Here you will find 10 crystals that contain cobalt, each with its mean nearest-neighbour distance and density as calculated in UPET at the PET-OMat-S level.

| crystal | structure | mean nearest-neighbour distance (Å) | density (g/cm³) |
|---|---|---|---|
| MnGaFeCo | F-43m | 2.4617 | 8.7 |
| AlCo2CuO4 | C2/m | 1.8781 | 5.6 |
| Fe5CoNi4 | P2/m | 2.5023 | 8.5 |
| LaCoO3 | cubic perovskite | 2.0788 | 7.2 |
| CoAsS | Pmn2_1 | 2.2785 | 6.1 |
| Ta7Co6 | R-3m | 2.5612 | 14.4 |
| Mn3FeCo4B4 | Amm2 | 2.1235 | 7.8 |
| Co4NiPdS8 | F-43m | 2.2302 | 5.2 |
| Co4NiRh | Cm | 2.4705 | 9.6 |
| CoNiGe2 | Pmc2_1 | 2.3467 | 8.1 |

Crystals with a higher density mostly have a larger mean nearest-neighbour distance as well. LaCoO3 and Co4NiPdS8 go against this: LaCoO3 has a density of 7.2 g/cm³ and Co4NiPdS8 one of 5.2 g/cm³, but the mean nearest-neighbour distance is 2.0788 Å for LaCoO3 and 2.2302 Å for Co4NiPdS8, so that of LaCoO3 is smaller.